We consider 6 crystals that contain yttrium. Their elastic constant C33, elastic constant C11, volume per atom and elastic constant C13 were calculated with CP2K 2026.2 at the PBE level and are listed below. With PBE, volumes tend to be slightly larger than measured, which makes the densities slightly too low.

```
crystal    structure  C33 (GPa)  C11 (GPa)  volume per atom (Å³)  C13 (GPa)
YAl2InN4       P-42m     208.54     188.79                 13.72     119.69
YNi2Si2       I4/mmm     221.97     235.32                 15.09     102.32
YPd2Si2       I4/mmm     216.00     196.13                 17.27     113.92
Y6SnPb        P4/mmm      72.30      72.37                 28.99      38.60
Y2Te2Se        P-6m2     113.38      68.67                 36.11      10.85
LiY3Te2S3      P-62m      48.24      46.44                 38.88      17.76
```

On the whole, the crystals with the larger volume per atom are those with the lower elastic constant C13. YPd2Si2 and YNi2Si2 form an exception: with volume per atom values of 17.27 Å³ and 15.09 Å³, the elastic constant C13 of YPd2Si2 (113.92 GPa) is higher than that of YNi2Si2 (102.32 GPa). Of the crystals listed, LiY3Te2S3 has the largest volume per atom, 38.88 Å³, and YAl2InN4 the smallest, 13.72 Å³.